Below are the volume per atom and density of 9 crystals of space group R-3m that contain selenium. They were calculated with PBE. The program was VASP. Unlike the other columns, the mean atomic mass does not come from the calculations. It is read off the formula.

\begin{tabular}{lrrr}
\hline
crystal & volume per atom (Å³) & mean atomic mass (u) & density (g/cm³) \\
\hline
CdTeSe3 & 28.62 & 95.4 & 5.534 \\
Cd2Se3S & 25.54 & 82.3 & 5.351 \\
Sc2SiSe & 20.69 & 49.2 & 3.952 \\
Se & 22.65 & 79.0 & 5.790 \\
SbSe5 & 29.75 & 86.1 & 4.806 \\
B3Se2 & 12.97 & 38.1 & 4.875 \\
Y2Se & 28.05 & 85.6 & 5.067 \\
Na3Se2 & 25.30 & 45.4 & 2.979 \\
InSe & 26.96 & 96.9 & 5.968 \\
\hline
\end{tabular}

Crystals with a larger volume per atom mostly have a higher mean atomic mass as well. SbSe5 and InSe form an exception. SbSe5 has the larger volume per atom of the two, with 29.75 Å³ against 26.96 Å³. Its mean atomic mass, however, is lower, with 86.1 u against 96.9 u.